I ran RPBE calculations in Quantum ESPRESSO for 10 crystals that contain silicon, and the table gives their minimum direct gaps. I took the structures from an earlier relaxation with PBEsol. The mean atomic mass column is derived from the formulas, not from the calculations.

```
crystal,structure,minimum direct gap (eV),mean atomic mass (u)
Si3GeC4,Pmm2,1.541,25.62
Si4Ge,R3m,1.340,36.99
SiO2,rutile,5.449,20.03
Si2GeO6,C2,5.154,24.98
Si3SnO8,P3,3.655,27.58
Ti5Pt5Si2Ge3,R3m,1.264,99.25
SiGe,Imm2,0.515,50.36
OsSi,P2_13,0.586,109.16
Si3SnC4,Pmm2,1.322,31.38
TiSi2O6,C222,4.338,22.23
```

Where the minimum direct gap is larger, the mean atomic mass is mostly lower. The tendency does not hold for Si4Ge and Si3SnC4. With 1.340 eV against 1.322 eV, Si4Ge has the larger minimum direct gap, but its mean atomic mass, 36.99 u, is higher than that of Si3SnC4, 31.38 u.